The table lists the maximum zone-centre phonon frequency without LO shift, minimum optical phonon frequency and mean nearest-neighbour distance of 16 crystals that contain fluorine, which we calculate with PBEsol in GPAW.

```json
[
  {"crystal": "Rb2SiF6", "structure": "Fm-3m", "max. phonon at Γ, no LO shift (cm⁻¹)": 720.08, "min. optical phonon at Γ (cm⁻¹)": 74, "mean nearest-neighbour distance (Å)": 2.00},
  {"crystal": "K2GeF6", "structure": "Fm-3m", "max. phonon at Γ, no LO shift (cm⁻¹)": 609.26, "min. optical phonon at Γ (cm⁻¹)": 24, "mean nearest-neighbour distance (Å)": 2.06},
  {"crystal": "HfSnN2F2", "structure": "P-4m2", "max. phonon at Γ, no LO shift (cm⁻¹)": 603.76, "min. optical phonon at Γ (cm⁻¹)": 88, "mean nearest-neighbour distance (Å)": 2.12},
  {"crystal": "Rb2GeF6", "structure": "Fm-3m", "max. phonon at Γ, no LO shift (cm⁻¹)": 599.37, "min. optical phonon at Γ (cm⁻¹)": 59, "mean nearest-neighbour distance (Å)": 2.09},
  {"crystal": "TiInF4", "structure": "P-43m", "max. phonon at Γ, no LO shift (cm⁻¹)": 551.88, "min. optical phonon at Γ (cm⁻¹)": -147, "mean nearest-neighbour distance (Å)": 1.97},
  {"crystal": "In2SnF6", "structure": "Fm-3m", "max. phonon at Γ, no LO shift (cm⁻¹)": 539.27, "min. optical phonon at Γ (cm⁻¹)": -55, "mean nearest-neighbour distance (Å)": 2.22},
  {"crystal": "BaNaVF6", "structure": "P312", "max. phonon at Γ, no LO shift (cm⁻¹)": 517.75, "min. optical phonon at Γ (cm⁻¹)": 39, "mean nearest-neighbour distance (Å)": 2.06},
  {"crystal": "NaBrF2", "structure": "R-3m", "max. phonon at Γ, no LO shift (cm⁻¹)": 489.75, "min. optical phonon at Γ (cm⁻¹)": -79, "mean nearest-neighbour distance (Å)": 2.03},
  {"crystal": "InCuF4", "structure": "C2/m", "max. phonon at Γ, no LO shift (cm⁻¹)": 462.49, "min. optical phonon at Γ (cm⁻¹)": 26, "mean nearest-neighbour distance (Å)": 2.04},
  {"crystal": "NaCdF3", "structure": "cubic perovskite", "max. phonon at Γ, no LO shift (cm⁻¹)": 455.98, "min. optical phonon at Γ (cm⁻¹)": -134, "mean nearest-neighbour distance (Å)": 2.36},
  {"crystal": "Cs2NaBiF6", "structure": "Fm-3m", "max. phonon at Γ, no LO shift (cm⁻¹)": 451.64, "min. optical phonon at Γ (cm⁻¹)": 47, "mean nearest-neighbour distance (Å)": 2.46},
  {"crystal": "KBiF4", "structure": "R-3m", "max. phonon at Γ, no LO shift (cm⁻¹)": 421.65, "min. optical phonon at Γ (cm⁻¹)": 69, "mean nearest-neighbour distance (Å)": 2.37},
  {"crystal": "SnClF", "structure": "P4/nmm", "max. phonon at Γ, no LO shift (cm⁻¹)": 281.37, "min. optical phonon at Γ (cm⁻¹)": -55, "mean nearest-neighbour distance (Å)": 2.65},
  {"crystal": "BaHgAsF", "structure": "P4/nmm", "max. phonon at Γ, no LO shift (cm⁻¹)": 237.82, "min. optical phonon at Γ (cm⁻¹)": 44, "mean nearest-neighbour distance (Å)": 2.73},
  {"crystal": "Sr2SbF", "structure": "P4/mmm", "max. phonon at Γ, no LO shift (cm⁻¹)": 177.55, "min. optical phonon at Γ (cm⁻¹)": 50, "mean nearest-neighbour distance (Å)": 2.76},
  {"crystal": "BaIF", "structure": "half-Heusler", "max. phonon at Γ, no LO shift (cm⁻¹)": 125.64, "min. optical phonon at Γ (cm⁻¹)": -69, "mean nearest-neighbour distance (Å)": 3.25}
]
```

The minimum optical phonon frequency spans from -147 cm⁻¹ for TiInF4 to 88 cm⁻¹ for HfSnN2F2. Comparing the minimum optical phonon frequency with the maximum zone-centre phonon frequency without LO shift, we see no consistent pattern. The 3 crystals that contain indium have a mean minimum optical phonon frequency of -59 cm⁻¹, and the others have one of 12 cm⁻¹. In this table, a negative frequency stands for an imaginary one. An imaginary frequency shows that the structure is not stable in this form.